# Computed minimum direct gap and mean nearest-neighbour distance in crystals of three elements

I ran PBEsol calculations in ABINIT for 19 crystals of three elements, and the table gives the resulting minimum direct gap and mean nearest-neighbour distance. The mean atomic mass was derived from the formula rather than from the runs.

```
crystal,structure,minimum direct gap (eV),mean atomic mass (u),mean nearest-neighbour distance (Å)
CaZn3O4,P-43m,1.505,37.53,2.01
BaZnF4,Cmc2_1,4.593,46.45,2.11
ZnGa2Te4,I-4,1.099,102.18,2.64
AlBiO3,R3c,2.898,56.79,1.98
CsSnCl3,cubic perovskite,0.599,71.59,2.99
Al2InN3,P3m1,1.118,35.13,1.93
Mg2TeSe,P3m1,1.714,63.80,2.63
MgZn2S3,R3m,2.311,41.87,2.34
AlBAs2,P-4m2,0.574,46.91,2.21
TiGeO4,Cmmm,1.242,30.75,1.91
LiLuF4,I4_1/a,7.361,42.98,1.94
LiCuCl2,Pmn2_1,1.594,35.35,2.30
Si2N2O,Cmc2_1,4.971,20.04,1.67
Al2InN3,P-3m1,2.907,35.13,2.10
NaTaO3,Fd-3m,3.153,50.39,2.10
YScO3,R32,4.457,36.37,2.14
ZnPbSe2,P3m1,1.321,107.63,2.56
Sr2HN,R-3m,1.782,47.56,2.62
VInO4,I4_1/a,1.729,38.29,1.81
```

The mean nearest-neighbour distance ranged from 1.67 Å for Si2N2O up to 2.99 Å for CsSnCl3. Crystals with a larger mean nearest-neighbour distance mostly had a higher mean atomic mass as well. LiCuCl2 and AlBiO3 did not fit this. The mean nearest-neighbour distance of LiCuCl2 was larger (2.30 Å against 1.98 Å), but its mean atomic mass was lower, 35.35 u against 56.79 u. MgZn2S3 and NaTaO3 broke the trend as well: MgZn2S3 had the larger mean nearest-neighbour distance (2.34 Å against 2.10 Å), yet its mean atomic mass was lower than that of NaTaO3 (41.87 u against 50.39 u). Similar mean nearest-neighbour distance did not mean similar mean atomic mass here: ZnGa2Te4 and Sr2HN had 2.64 Å and 2.62 Å, but 102.18 u and 47.56 u.